**The minimum direct gaps of crystals of four elements**

For this part of the work we calculated the minimum direct gaps of 9 crystals of four elements, using r2SCAN as implemented in VASP 6.6.1, and the results are collected in the table below. The structures used here were relaxed beforehand with PBE+D3(BJ). The mean atomic mass in the table is not a result of the calculations but follows directly from the formula.

| crystal | mean atomic mass (u) | minimum direct gap (eV) |
|---|---|---|
| Mo3SnSe3S5 (P3m1) | 66.98 | 0.6 |
| GaB3PN3 (Cm) | 21.89 | 1.6 |
| ZrPtSe2S2 (P3m1) | 84.73 | 0.8 |
| VInN2Cl2 (Cm) | 44.11 | 1.7 |
| WMo3Se2S6 (P3m1) | 68.50 | 1.1 |
| ZrSnSeS3 (P3m1) | 64.18 | 1.4 |
| W2Mo2Se7S (P3m1) | 95.37 | 0.9 |
| CuSbBr2F2 (Pmn2_1) | 63.85 | 1.1 |
| AlGa2InS4 (P3m1) | 51.19 | 2.0 |

Looking across the table, the minimum direct gap and the mean atomic mass mostly move in opposite directions, so that a larger minimum direct gap usually comes with a lower mean atomic mass. This tendency does not hold everywhere. W2Mo2Se7S has a larger minimum direct gap than Mo3SnSe3S5 (0.9 eV against 0.6 eV), yet its mean atomic mass of 95.37 u is higher than the 66.98 u of Mo3SnSe3S5.

A further exception appears in the comparison of AlGa2InS4 with GaB3PN3, where the larger minimum direct gap belongs to AlGa2InS4 (2.0 eV as opposed to 1.6 eV) even though the mean atomic mass of AlGa2InS4, 51.19 u, is higher than that of GaB3PN3, 21.89 u. Taking the mean minimum direct gap separately, we obtain 1.0 eV for the 5 crystals that contain selenium and 1.6 eV for all others. Among these crystals, AlGa2InS4 has the largest minimum direct gap, at 2.0 eV, while Mo3SnSe3S5 has the smallest, at 0.6 eV.